Results for point defects in crystals that contain iridium: distance to the site's neighbours and substitution energy

Runs with PET-OMAD-S in UPET give the distance to the site's neighbours and substitution energy of 10 point defects in crystals that contain iridium shown below.

| crystal | crystal structure | defect | mean distance to neighbours (Å) | substitution energy (eV) |
|---|---|---|---|---|
| Rh3IrO8 | C2/m | Al-doped, cell of 24 atoms | 1.91 | -4.92 |
| IrO2 | P4_2/mnm | Al-doped, cell of 24 atoms | 1.91 | -5.40 |
| TiIrO4 | Cmmm | In-doped, cell of 24 atoms | 2.13 | -1.70 |
| LaIrGe3 | I4mm | As-doped, cell of 25 atoms | 2.40 | -0.19 |
| LiBeCuIr | F-43m | Ag-doped, cell of 32 atoms | 2.44 | 0.38 |
| LiGa2Ir | Heusler | Si-doped, cell of 32 atoms | 2.54 | -0.20 |
| IrGe4 | P3_121 | Pt-doped, cell of 30 atoms | 2.59 | 0.07 |
| PtIrMo6 | Pm-3 | Ag-doped, cell of 32 atoms | 2.79 | 1.97 |
| Rh2IrSn | I4/mmm | Ag-doped, cell of 32 atoms | 2.81 | 0.01 |
| Al8Cu2PtIr | C222 | Si-doped, cell of 36 atoms | 2.94 | 0.16 |

Splitting the table gives a mean distance to the site's neighbours of 1.98 Å for the 3 crystals that contain oxygen and 2.64 Å for the rest. Sorting by substitution energy roughly sorts by distance to the site's neighbours too: the higher the substitution energy, the larger the distance to the site's neighbours, on the whole. Not every pair follows the rule. The substitution energy of Ag-doped LiBeCuIr is higher than that of Ag-doped Rh2IrSn, 0.38 eV against 0.01 eV, yet its distance to the site's neighbours, 2.44 Å, is smaller than that of Ag-doped Rh2IrSn, 2.81 Å. A further exception involves Ag-doped PtIrMo6 and Si-doped Al8Cu2PtIr. Of the two, Ag-doped PtIrMo6 has the higher substitution energy (1.97 eV versus 0.16 eV) and yet the smaller distance to the site's neighbours (2.79 Å versus 2.94 Å). The defect energies use the pure elements as the source and sink of atoms. The defects themselves are neutral.